Band gap, mean nearest-neighbour distance and ionisation energy for a set of films with (110) faces

This table covers 19 films with (110) faces. For each, it gives the band gap, mean nearest-neighbour distance and ionisation energy, calculated with LDA in CP2K 2026.2.

```
crystal         crystal structure                    film  band gap (eV)  mean nearest-neighbour distance (Å)  ionisation energy (eV)
YPO4(110)                I4_1/amd                   9.7 Å           4.77                                1.658                   7.696
TiO2(110)                I4_1/amd                   5.3 Å           2.82                                1.799                   7.487
TiSnS4(110)                     –   8 Å, S at the surface           0.55                                2.364                   6.198
BP(110)               zinc blende                  16.0 Å           0.29                                1.924                   5.639
GaP(110)              zinc blende                   9.7 Å           0.83                                2.321                   5.420
ZnTe(110)             zinc blende                   8.6 Å           1.99                                2.568                   5.254
BAs(110)              zinc blende                  16.9 Å           0.30                                2.029                   5.213
Mn2As2O7(110)                C2/m                  10.4 Å           0.69                                1.760                   5.151
AlSb(110)             zinc blende                   8.8 Å           0.79                                2.627                   5.033
CdGeAs2(110)                I-42d                   8.4 Å           0.59                                2.438                   5.027
InAs(110)             zinc blende                   6.5 Å           0.31                                2.614                   4.985
ZnGeAs2(110)                    –  8 Å, As at the surface           0.38                                2.382                   4.940
In2SbAs(110)                I-42d                   8.9 Å           0.78                                2.655                   4.834
Na2Se(110)           antifluorite                   9.7 Å           1.94                                2.826                   4.808
Mg2ZnSnO4(110)                  –  8 Å, Sn at the surface           1.84                                2.094                   4.780
MgZnO2(110)                P4/mmm                   6.4 Å           1.14                                2.104                   4.683
GaSb(110)             zinc blende                  17.3 Å           0.43                                2.614                   4.584
ZrNiSn(110)          half-Heusler                   4.3 Å           0.26                                2.428                   4.388
LaSO(110)                    Cmce                  10.9 Å           1.62                                2.209                   3.526
```

Band gap and ionisation energy vary without a clear pattern across the table.